We report the change in volume per atom and distance to the site's neighbours of 8 phosphorus-doped crystals that contain oxygen, calculated at the PET-OMat-S level with UPET 0.3.1.

| crystal | crystal structure | defect | change in volume (%) | mean distance to neighbours (Å) |
|---|---|---|---|---|
| Cd2SO | Cmmm | P-doped, +0.5% biaxial strain in the (110) plane, cell of 32 atoms | 0.490 | 2.5586 |
| TaBiO4 | P-1 | P-doped, cell of 24 atoms | 5.133 | 2.5358 |
| LiNbO3 | R3c | P-doped, cell of 40 atoms | 4.112 | 2.4781 |
| TeO2 | P4_32_12 | P-doped, cell of 24 atoms | 4.876 | 2.4751 |
| BiFeO3 | R3c | P-doped, cell of 30 atoms | 4.637 | 2.4414 |
| BeO | P4_2/mnm | P-doped, cell of 32 atoms | 6.490 | 2.0118 |
| TiO2 | I4_1/amd | P-doped, cell of 30 atoms | -3.083 | 1.7410 |
| Sr3MoO6 | P2_1/c | P-doped, cell of 40 atoms | 2.238 | 1.7065 |

We find the smallest change in volume per atom for P-doped TiO2, -3.083 %, and the largest for P-doped BeO, 6.490 %. We see no systematic dependence of distance to the site's neighbours on change in volume per atom here.